**Calculated outward shift of the neighbours, defect formation energy and maximum shift of a host atom for iodine vacancies**

Here, 6 iodine vacancies are listed with their outward shift of the neighbours, defect formation energy and maximum shift of a host atom. Each value was computed with PBE+D3(BJ) in Quantum ESPRESSO.

```
crystal    crystal structure                                      defect  mean outward shift of neighbours (Å)  defect formation energy (eV)  max. shift of a host atom (Å)
LaIBr                  P-6m2                 I vacancy, cell of 23 atoms                                 0.000                           3.6                            0.0
PbI2                  P6_3mc   I vacancy (site 1 of 4), cell of 35 atoms                                −0.260                           1.3                            0.3
Pb2I3Cl                 P3m1   I vacancy (site 4 of 6), cell of 35 atoms                                −0.275                           2.7                            0.3
CdPbI4                  P3m1   I vacancy (site 1 of 4), cell of 23 atoms                                −0.218                           2.6                            0.3
SnPbI2Br2                R3m  I vacancy (next to 3 Sn), cell of 23 atoms                                −0.234                           2.7                            0.4
ZnI2O6                    P3   I vacancy (site 2 of 2), cell of 26 atoms                                 0.398                           7.2                            0.8
```

Among these crystals, the defect formation energy is highest for the I vacancy in ZnI2O6, with 7.2 eV. It is lowest for the I vacancy in PbI2, with 1.3 eV. Crystals with a larger outward shift of the neighbours tend to have a higher defect formation energy as well. This is a general trend and not a strict rule. One exception can be seen when the I vacancy in CdPbI4 is compared with the I vacancy in Pb2I3Cl. The I vacancy in CdPbI4 has the larger outward shift of the neighbours, −0.218 Å against −0.275 Å. But its defect formation energy is lower, 2.6 eV against 2.7 eV. We consider only neutral defects. Each energy assumes that atoms are exchanged with the pure elements.